Calculations with PBEsol in VASP yield the defect formation energy and outward shift of the neighbours of the 7 indium vacancies in crystals that contain bismuth in the table.

| crystal | crystal structure | defect | defect formation energy (eV) | mean outward shift of neighbours (Å) |
|---|---|---|---|---|
| InBiSe3 | – | In vacancy, sheet, cell of 19 atoms | 2.81 | 0.240 |
| In3BiO6 | R3 | In vacancy (site 1 of 3), cell of 29 atoms | 5.52 | 0.231 |
| In2Au2BiSb | P-4m2 | In vacancy (site 2 of 2), cell of 23 atoms | 1.08 | 0.050 |
| In3Bi2Sb | Pmm2 | In vacancy (site 3 of 4), cell of 23 atoms | 0.87 | -0.057 |
| In2Bi | P6_3/mmc | In vacancy (11-fold site), cell of 35 atoms | 0.53 | -0.060 |
| In7Bi | P-6m2 | In vacancy (site 1 of 3), cell of 23 atoms | 0.39 | -0.066 |
| GaInBiSb | R3m | In vacancy, cell of 27 atoms | 0.84 | -0.531 |

Where the outward shift of the neighbours is larger, the defect formation energy is mostly higher too. The tendency does not hold for the In vacancy in InBiSe3 and the In vacancy in In3BiO6: the outward shift of the neighbours of the In vacancy in InBiSe3 is larger (0.240 Å against 0.231 Å), but its defect formation energy, 2.81 eV, is lower than that of the In vacancy in In3BiO6, 5.52 eV. No crystal in the table exceeds the defect formation energy of the In vacancy in In3BiO6 (5.52 eV), and none falls below that of the In vacancy in In7Bi (0.39 eV).

The defects carry no charge, and their energies assume exchange of atoms with the pure elements.